For this exercise, the density of states near the Fermi level, defect formation energy, maximum shift of a host atom and outward shift of the neighbours of 6 point defects in crystals that contain germanium were calculated with PBEsol, using GPAW, and collected in the table below.

| crystal | crystal structure | defect | DOS within 0.4 eV of the Fermi level (states/eV per atom) | defect formation energy (eV) | max. shift of a host atom (Å) | mean outward shift of neighbours (Å) |
|---|---|---|---|---|---|---|
| Si2GeC | R3m | Si-on-C antisite, cell of 28 atoms | 0.264 | −0.195 | 0.405 | 0.32 |
| HfTi3Ge4 | Pmmm | Hf-on-Ti antisite (next to 8 Ge and 4 Ti), cell of 32 atoms | 0.576 | 0.082 | 0.072 | 0.05 |
| Ge3Sn | P6_3mc | Ge vacancy (next to 3 Ge and 1 Sn), cell of 31 atoms | 0.240 | 1.658 | 2.015 | −0.52 |
| Si4Ge3Sn | P3m1 | Ge vacancy (next to 4 Ge), cell of 31 atoms | 0.173 | 2.218 | 0.323 | −0.21 |
| WSiGe | I4mm | W vacancy, cell of 26 atoms | 0.200 | 2.393 | 0.096 | −0.03 |
| W3Si5Ge | Fmm2 | W vacancy (next to 1 Ge and 9 Si), cell of 26 atoms | 0.177 | 3.187 | 0.105 | −0.03 |

Of all entries, the Hf-on-Ti antisite in HfTi3Ge4 had the highest density of states near the Fermi level (0.576 states/eV per atom) and the Ge vacancy in Si4Ge3Sn the lowest density of states near the Fermi level (0.173 states/eV per atom). On the whole, the defect formation energy was lower where the density of states near the Fermi level was higher. Comparing the Hf-on-Ti antisite in HfTi3Ge4 with the Si-on-C antisite in Si2GeC gave a counterexample. The density of states near the Fermi level of the Hf-on-Ti antisite in HfTi3Ge4, 0.576 states/eV per atom, was higher than that of the Si-on-C antisite in Si2GeC, 0.264 states/eV per atom, whereas its defect formation energy, 0.082 eV, was higher than the −0.195 eV found for the Si-on-C antisite in Si2GeC. All defects were taken as neutral. Their energies referred to atoms exchanged with the pure elements.